Calculated with r2SCAN in the unnamed plane-wave code, the volume per atom, formation energy and minimum optical phonon frequency of 12 crystals that contain tantalum are collected in the table below.

\begin{tabular}{lrrr}
\hline
crystal & volume per atom (Å³) & formation energy (eV/atom) & min. optical phonon at Γ (cm⁻¹) \\
\hline
ScTaO4 (Pnc2) & 11.65 & -3.470 & 137.6 \\
Ba3Ta2O8 (R-3m) & 17.48 & -3.232 & -49.5 \\
KLiTa2O6 (R3) & 12.37 & -2.876 & 40.0 \\
TaNbIn2O8 (P2) & 12.09 & -2.571 & 114.5 \\
LiTa2AgO6 (R3) & 11.55 & -2.562 & 77.3 \\
Ta2NbO6 (P-3m1) & 10.19 & -2.560 & -278.0 \\
Ta2NbC3 (P-3m1) & 11.16 & -0.729 & 101.6 \\
TaNb2C3 (P-3m1) & 11.21 & -0.714 & 114.6 \\
TaWMoP3 (P3m1) & 14.86 & -0.699 & 126.0 \\
Ta3WC2 (P3m1) & 13.44 & -0.565 & 73.0 \\
TaNbMo2 (Cmm2) & 16.71 & -0.068 & 97.7 \\
TaW7 (P-4m2) & 16.36 & 0.073 & 102.9 \\
\hline
\end{tabular}

The highest minimum optical phonon frequency in the table belongs to ScTaO4 (137.6 cm⁻¹), the lowest to Ta2NbO6 (-278.0 cm⁻¹). No clear relation between formation energy and minimum optical phonon frequency shows up in this table. Close in formation energy (-2.571 eV/atom vs. -2.560 eV/atom), TaNbIn2O8 and Ta2NbO6 still differ clearly in minimum optical phonon frequency: 114.5 cm⁻¹ against -278.0 cm⁻¹.

In the table below, a negative phonon frequency stands for an imaginary one, and its presence indicates that the structure is unstable as given.